## Crystals of space group P3m1 and their volume per atom, formation energy and density

This covers 11 crystals of space group P3m1. For each one the table gives volume per atom, formation energy and density, calculated with PBE+D3(BJ) in GPAW 26.7.0.

| crystal | volume per atom (Å³) | formation energy (eV/atom) | density (g/cm³) |
|---|---|---|---|
| Ti2VMoS8 | 17.6 | −1.13 | 3.930 |
| Ti2Mo2SeS7 | 18.1 | −1.09 | 4.528 |
| Zr4Se3S5 | 22.6 | −1.56 | 4.663 |
| Mo2Sn2SeS7 | 19.8 | −0.50 | 5.131 |
| Mo2TeSeS2 | 19.3 | −0.71 | 6.619 |
| BiTeI | 37.0 | −0.50 | 6.925 |
| Hf3Ti2Te4Se6 | 24.6 | −1.06 | 7.269 |
| ZrWTeSe3 | 22.5 | −0.68 | 7.856 |
| Bi7AsS4 | 27.3 | −0.21 | 8.431 |
| NbW3Te4S4 | 20.7 | −0.55 | 8.585 |
| W4Te3Se5 | 21.3 | −0.36 | 9.815 |

The density ranges from 3.930 g/cm³ for Ti2VMoS8 to 9.815 g/cm³ for W4Te3Se5. Crystals with a higher formation energy mostly have a higher density as well. It's a tendency, not a rule. Compare Mo2Sn2SeS7 with Hf3Ti2Te4Se6. Mo2Sn2SeS7 has a higher formation energy (−0.50 eV/atom against −1.06 eV/atom). Its density, though, is lower: 5.131 g/cm³ against 7.269 g/cm³. The mean density is 8.752 g/cm³ for the 3 crystals that contain tungsten. For all others it is 5.937 g/cm³.